Listed below are 8 crystals that contain selenium with their formation energy, elastic constant C11 and mean nearest-neighbour distance, all calculated in UPET with PET-OMAD-S.

| crystal | formation energy (eV/atom) | C11 (GPa) | mean nearest-neighbour distance (Å) |
|---|---|---|---|
| Ge2SeS (P4/mmm) | −0.2460 | 110.53 | 2.727 |
| ZnPb3Se2S2 (I4/mmm) | −0.4427 | 121.24 | 2.744 |
| Zn5CdSe6 (P3m1) | −0.6397 | 91.78 | 2.454 |
| Rb4TiSe4 (P-43m) | −1.1639 | 30.48 | 2.845 |
| Cd2Hg3Se2S3 (R3m) | −0.3532 | 75.80 | 2.558 |
| MgPb2SeS2 (I4/mmm) | −0.7719 | 87.23 | 2.721 |
| Mg3Cd3Se5S (P3m1) | −0.9043 | 68.77 | 2.562 |
| Zn2PbSe2S (P-3m1) | −0.4480 | 100.46 | 2.677 |

Where the elastic constant C11 is higher, the formation energy is usually higher as well. Zn5CdSe6 has a higher elastic constant C11 than Cd2Hg3Se2S3 (91.78 GPa against 75.80 GPa). Its formation energy, at −0.6397 eV/atom, is nevertheless lower than the −0.3532 eV/atom of Cd2Hg3Se2S3. ZnPb3Se2S2 has the highest elastic constant C11 in the table (121.24 GPa). The lowest belongs to Rb4TiSe4 (30.48 GPa).